**Density and c-axis lattice thermal conductivity at 300 K in a set of crystals of two elements**

Calculations with PET-OMat-S+D3(BJ), performed in UPET 0.3.1, provide the density and c-axis lattice thermal conductivity at 300 K of the 7 crystals of two elements tabulated below.

| crystal | structure | density (g/cm³) | c-axis lattice thermal conductivity at 300 K (W/(m K)) |
|---|---|---|---|
| MgSe | wurtzite | 3.315 | 18.42 |
| MgS | P6_3mc | 2.103 | 20.21 |
| InN | wurtzite | 6.791 | 124.34 |
| AlN | R3m | 3.264 | 176.83 |
| HgO | P3_221 | 10.674 | 1.76 |
| WSe2 | P6_3mc | 9.459 | 1.18 |
| ZrS2 | CdI2 type | 3.940 | 3.58 |

The density and the c-axis lattice thermal conductivity at 300 K show a broad tendency to run in opposite directions. Crystals with a higher density mostly have a lower c-axis lattice thermal conductivity at 300 K. Against this tendency, InN has a higher density than MgSe (6.791 g/cm³ and 3.315 g/cm³) but a higher c-axis lattice thermal conductivity at 300 K (124.34 W/(m K) and 18.42 W/(m K)). Among the entries, HgO has the highest density, at 10.674 g/cm³, and MgS has the lowest density, at 2.103 g/cm³. Although the density of MgSe (3.315 g/cm³) is close to that of AlN (3.264 g/cm³), the two differ clearly in c-axis lattice thermal conductivity at 300 K, with 18.42 W/(m K) against 176.83 W/(m K).